Work function and density of states near the Fermi level of films that contain indium

Calculated values of work function and density of states near the Fermi level for 16 films that contain indium follow. Method: r2SCAN. Program: VASP.

| crystal | crystal structure | film | work function (eV) | DOS within 0.2 eV of the Fermi level (states/eV per atom) |
|---|---|---|---|---|
| Sc6In2O(111) | Fm-3m | 20.5 Å | 3.9 | 1.2 |
| Nb8In(100) | I4/mmm | 14.7 Å | 3.9 | 1.1 |
| InAuO2(10-10) | R-3m | 4.8 Å | 5.7 | 0.9 |
| InNi3(0001) | P6_3/mmc | 10.4 Å | 4.7 | 0.9 |
| Ti2In5(100) | P4/mbm | 9.9 Å | 3.9 | 0.8 |
| Y4InAgHg2(11-20) | R-3m | 12.9 Å | 3.7 | 0.8 |
| La2InNi2(100) | P4/mbm | 11.3 Å | 2.6 | 0.8 |
| ThInNi(10-10) | P-62m | 12.5 Å | 3.1 | 0.7 |
| Cr2In(100) | I4/mmm | 9.0 Å | 4.1 | 0.6 |
| CaIn2(11-20) | P6_3/mmc | 4.9 Å | 3.6 | 0.6 |
| InSnBi(100) | I4mm | 3.6 Å | 4.0 | 0.5 |
| Ti3In3Ir2(10-10) | P-62m | 12.6 Å | 4.2 | 0.5 |
| ScIn3C3(11-20) | P-6m2 | 3.8 Å | 4.1 | 0.5 |
| La4InTe3(100) | I4/mmm | 16.0 Å | 3.1 | 0.4 |
| In2Ni3Sb2(001) | C2/m | 14.9 Å | 3.9 | 0.4 |
| InAgSe2(11-20) | R-3m | 5.9 Å | 4.7 | 0.3 |

The work function and the density of states near the Fermi level show no clear relation in this table. The work function ranges from 2.6 eV for La2InNi2(100) to 5.7 eV for InAuO2(10-10).